This table covers 7 crystals of space group Ama2. It shows maximum atomic spin moment and formation energy. These were computed with PBEsol, using VASP 6.6.1. Unlike the other columns, the mean atomic mass is not computed. The formula gives it.

| crystal | mean atomic mass (u) | max. spin moment of an atom (μB) | formation energy (eV/atom) |
|---|---|---|---|
| Fe2PbO4 | 54.7 | 3.906 | -1.10 |
| Mn2FeSn | 71.1 | 1.774 | 0.06 |
| Mn2CuSn | 73.0 | 2.594 | 0.11 |
| MnCu2Sn | 75.2 | 2.618 | 0.09 |
| CoCuAg2 | 84.6 | 1.541 | 0.30 |
| Fe3RuW2 | 106.0 | 1.234 | 0.01 |
| Cr2PtW | 120.7 | 0.809 | -0.01 |

Is formation energy related to mean atomic mass in this table? Not in any clear way. Group the crystals. 3 of them contain iron, with a mean formation energy of -0.34 eV/atom. The others give a mean of 0.12 eV/atom.